Table of effective electron mass and effective hole mass, crystals that contain silicon

Calculations with r2SCAN in VASP gave effective electron mass and effective hole mass for 15 crystals that contain silicon. The results are listed below. The crystal structures were relaxed beforehand with PBEsol, a different method. The mean atomic mass is not a calculated result. It follows from the formula.

```
crystal	structure	electron mass (mₑ)	hole mass (mₑ)	mean atomic mass (u)
ZrHf2SiO8	I-4m2	0.612	2.82	50.36
Li4SiGeO6	Cm	0.572	2.59	18.71
Si3GeO8	C2	0.575	2.38	23.74
LuNbSi2O8	I-4m2	2.198	2.35	37.67
ZnSiO3	Pnma	0.327	2.09	28.29
Mg2SiSnO6	R3	0.401	2.06	29.14
Hf2SiGeO8	P-1	0.814	1.97	48.81
Zr2SiGeO8	Pm	0.558	1.84	34.26
SiGeSn2O8	Cmm2	0.256	1.51	38.84
ZrSiO4	I4_1/a	3.804	1.51	30.55
Si2GeSnO8	Pmmm	0.326	1.50	31.29
Si2GeN4	P2_1/m	0.409	1.13	26.40
Zn2SiGeN4	Pc	0.268	1.06	35.94
ZnSiN2	R3m	0.251	0.67	30.37
Si3Ge3SnC	Pmm2	0.246	0.14	54.11
```

- Crystals with a larger effective electron mass mostly have a larger effective hole mass as well.
- ZrSiO4 and Li4SiGeO6 break the trend. The effective electron mass is larger for ZrSiO4 (3.804 mₑ) than for Li4SiGeO6 (0.572 mₑ). The effective hole mass is smaller for ZrSiO4 (1.51 mₑ) than for Li4SiGeO6 (2.59 mₑ).
- 11 crystals contain oxygen. Their mean effective hole mass is 2.06 mₑ. For the others it is 0.75 mₑ.
- The effective hole mass is largest for ZrHf2SiO8 (2.82 mₑ) and smallest for Si3Ge3SnC (0.14 mₑ).